This table contains 9 crystals that contain molybdenum. Their formation energy, volume per atom and density were computed in GPAW with PBE+D3(BJ).

```
crystal       structure  formation energy (eV/atom)  volume per atom (Å³)  density (g/cm³)
Re2WMoTe8            Pm                       −0.09                 24.24             9.55
WMoS4              Pmmn                       −0.99                 17.34             6.51
NbMo3S8           P-6m2                       −1.05                 17.56             5.02
TaMoTe2S2          P3m1                       −0.66                 21.12             7.81
ReMoSe2S2            Cm                       −0.57                 18.19             7.67
W2Mo2TeSe4S3         Pm                       −0.70                 19.35             7.86
Nb3MoSeS7          P3m1                       −1.10                 18.60             5.04
Mo2TeS3           P-6m2                       −0.78                 18.72             6.15
MoTeSe           Pmn2_1                       −0.40                 21.91             7.64
```

Where the formation energy is higher, the density is mostly higher too. An exception is found in MoTeSe and W2Mo2TeSe4S3: the formation energy of MoTeSe is higher (−0.40 eV/atom against −0.70 eV/atom), yet its density is lower (7.64 g/cm³ against 7.86 g/cm³). Among the crystals, 5 contain tellurium. Their mean density is 7.80 g/cm³, against 6.06 g/cm³ for the remainder.